### Minimum optical phonon frequency, formation energy and volume per atom for crystals that contain chlorine

This table collects 17 crystals that contain chlorine together with their minimum optical phonon frequency, formation energy and volume per atom. The values come from calculations with rev-vdW-DF2, run in VASP.

| crystal | structure | min. optical phonon at Γ (cm⁻¹) | formation energy (eV/atom) | volume per atom (Å³) |
|---|---|---|---|---|
| CoCl2 | R-3m | 158.6 | -0.68 | 19.9 |
| ZnCl2 | CdI2 type | 124.6 | -1.24 | 21.2 |
| NiCl2 | CdI2 type | 170.4 | -0.76 | 19.4 |
| ScInAsCl | R3m | 45.7 | -0.93 | 29.3 |
| CaCl2 | R-3m | 165.8 | -2.59 | 27.3 |
| CdCl2 | R-3m | 126.9 | -1.23 | 25.0 |
| MnCl2 | R-3m | 136.9 | -1.17 | 22.4 |
| In2BrCl | Amm2 | 20.9 | -0.92 | 30.8 |
| FeCl2 | R-3m | 148.0 | -0.84 | 20.4 |
| Zn3CdCl8 | R-3m | 48.0 | -1.22 | 22.1 |
| Cr2Br3Cl3 | R3 | 83.5 | -1.15 | 24.1 |
| CuCl2 | C2/m | 91.5 | -0.64 | 21.4 |
| MgCl2 | R-3m | 156.5 | -2.07 | 22.1 |
| NiPbCl4 | C2/m | 55.4 | -0.94 | 24.0 |
| SnPbCl4 | R-3m | 21.4 | -1.19 | 30.0 |
| MnCl2 | CdI2 type | 138.8 | -1.17 | 22.3 |
| NiCl2 | R-3m | 167.9 | -0.76 | 19.5 |

The minimum optical phonon frequency runs from 20.9 cm⁻¹ for In2BrCl up to 170.4 cm⁻¹ for NiCl2 (CdI2 type). The volume per atom and the minimum optical phonon frequency tend to move in opposite directions: where the volume per atom is larger, the minimum optical phonon frequency is mostly lower. The trend is not followed by CaCl2 and CuCl2. The volume per atom of CaCl2 is larger (27.3 Å³, against 21.4 Å³ for CuCl2), while the minimum optical phonon frequency of CaCl2, at 165.8 cm⁻¹, is higher than the 91.5 cm⁻¹ of CuCl2. For Zn3CdCl8, the volume per atom is 22.1 Å³ and the minimum optical phonon frequency is 48.0 cm⁻¹. For MnCl2 (CdI2 type), the volume per atom is close at 22.3 Å³, but the minimum optical phonon frequency is clearly different at 138.8 cm⁻¹.